Effective electron mass and band gap of crystals of four elements

Here we look at 6 crystals of four elements. Their effective electron mass and band gap were calculated in VASP with PW91, and the table below shows the results. Before these calculations, all structures were relaxed with a different method, PBEsol.

| crystal | electron mass (mₑ) | band gap (eV) |
|---|---|---|
| La2LuAlO6 (P4/mmm) | 0.7 | 2.20 |
| Sr2ZrHfO6 (P4/mbm) | 0.7 | 3.94 |
| HfCd2SnO6 (Cm) | 0.3 | 1.59 |
| NaLiBi2O6 (R3) | 0.5 | 0.69 |
| Ga2CuAgO4 (P-6m2) | 0.4 | 0.46 |
| Ba2LaNbO6 (C2/m) | 0.8 | 3.13 |

There is a general tendency in the table for the effective electron mass to increase as the band gap increases. Contrary to this tendency, Sr2ZrHfO6 has a larger band gap than Ba2LaNbO6 (3.94 eV against 3.13 eV), while its effective electron mass is smaller (0.7 mₑ against 0.8 mₑ).